Point defects in crystals that contain indium: calculated gap between filled and empty levels and defect formation energy

Below are 9 point defects in crystals that contain indium. Their gap between filled and empty levels and defect formation energy come from LDA calculations carried out in SIESTA.

```json
[
  {"crystal": "In2SeS", "crystal structure": "–", "defect": "S-on-Se antisite, sheet, cell of 36 atoms", "gap between filled and empty levels (eV)": 1.8, "defect formation energy (eV)": -0.3},
  {"crystal": "In6Sb2As3P", "crystal structure": "Pmm2", "defect": "Cu interstitial, cell of 25 atoms", "gap between filled and empty levels (eV)": 0.0, "defect formation energy (eV)": 1.8},
  {"crystal": "InP", "crystal structure": "zinc blende", "defect": "Cu interstitial, cell of 33 atoms", "gap between filled and empty levels (eV)": 0.0, "defect formation energy (eV)": 1.9},
  {"crystal": "In4Se3S", "crystal structure": "P3m1", "defect": "Se vacancy (site 3 of 3), cell of 31 atoms", "gap between filled and empty levels (eV)": 0.4, "defect formation energy (eV)": 2.2},
  {"crystal": "In2AsP", "crystal structure": "P-4m2", "defect": "As vacancy, cell of 31 atoms", "gap between filled and empty levels (eV)": 0.0, "defect formation energy (eV)": 2.3},
  {"crystal": "GaInO3", "crystal structure": "R3c", "defect": "In vacancy, cell of 39 atoms", "gap between filled and empty levels (eV)": 0.0, "defect formation energy (eV)": 9.3},
  {"crystal": "AlGa2InS6", "crystal structure": "R3", "defect": "S vacancy (site 2 of 2), cell of 29 atoms", "gap between filled and empty levels (eV)": 1.0, "defect formation energy (eV)": 2.5},
  {"crystal": "NaInW2O8", "crystal structure": "P2", "defect": "O vacancy (site 3 of 4), cell of 23 atoms", "gap between filled and empty levels (eV)": 1.5, "defect formation energy (eV)": 4.4},
  {"crystal": "Ga3In2As2P3", "crystal structure": "Cm", "defect": "In-on-Ga antisite (next to 1 As and 3 P), cell of 30 atoms", "gap between filled and empty levels (eV)": 0.8, "defect formation energy (eV)": 0.3}
]
```

Sorting the crystals by defect formation energy gives no clear pattern in their gap between filled and empty levels. Each defect energy is for a neutral defect, with the pure elements as the source and sink of atoms.